Listed below are 13 point defects in crystals that contain titanium together with their maximum shift of a host atom and outward shift of the neighbours. These values were obtained from calculations with LDA performed in the unnamed plane-wave code.

| crystal | crystal structure | defect | max. shift of a host atom (Å) | mean outward shift of neighbours (Å) |
|---|---|---|---|---|
| TiO2 | P4_2/mnm | O vacancy, cell of 23 atoms | 0.387 | 0.328 |
| Ba2ZrTiO6 | P4mm | Ba-on-Zr antisite, cell of 40 atoms | 0.387 | 0.200 |
| Hf2TiNbO8 | C2/m | Hf vacancy, cell of 35 atoms | 0.209 | 0.127 |
| TiIrO4 | Cmmm | Ti vacancy, cell of 23 atoms | 0.194 | 0.152 |
| Sr2TiNbO6 | P4/mmm | O vacancy (next to 2 Ti), cell of 29 atoms | 0.175 | 0.060 |
| ZrTi3O8 | Cmmm | Zr-on-Ti antisite (site 1 of 2), cell of 48 atoms | 0.128 | 0.105 |
| Ti2NbVO8 | Cm | Nb-on-Ti antisite (site 2 of 2), cell of 36 atoms | 0.126 | 0.012 |
| Ti2NbN3 | C2/m | Ti vacancy (site 1 of 2), cell of 23 atoms | 0.108 | 0.065 |
| BaTiO3 | Amm2 | Ba vacancy, +2.4% biaxial strain in the (001) plane, cell of 29 atoms | 0.073 | 0.049 |
| Ba2TiSnO6 | Fm-3m | Sn-on-Ti antisite, cell of 40 atoms | 0.057 | 0.057 |
| TiVO4 | Cmmm | V-on-Ti antisite, cell of 24 atoms | 0.051 | -0.037 |
| TiTaAl2 | C2/m | Ti vacancy (next to 8 Al, 2 Ta and 2 Ti), cell of 35 atoms | 0.043 | -0.018 |
| Zr3HfTiN5 | R3m | N vacancy (site 1 of 5), cell of 39 atoms | 0.038 | 0.037 |

- Averaged over the 10 crystals that contain oxygen, the maximum shift of a host atom was 0.179 Å, compared with 0.063 Å for the remaining crystals.
- A tendency was apparent for the outward shift of the neighbours to be larger in crystals whose maximum shift of a host atom was larger.
- This did not hold for the Nb-on-Ti antisite in Ti2NbVO8 and the Sn-on-Ti antisite in Ba2TiSnO6. The maximum shift of a host atom of the Nb-on-Ti antisite in Ti2NbVO8, 0.126 Å, exceeded that of the Sn-on-Ti antisite in Ba2TiSnO6, 0.057 Å, but the outward shift of the neighbours of the Nb-on-Ti antisite in Ti2NbVO8 was smaller, at 0.012 Å against 0.057 Å.
- A further exception was the V-on-Ti antisite in TiVO4, which had a larger maximum shift of a host atom than the N vacancy in Zr3HfTiN5 (0.051 Å against 0.038 Å), yet its outward shift of the neighbours of -0.037 Å was smaller than that of the N vacancy in Zr3HfTiN5, at 0.037 Å.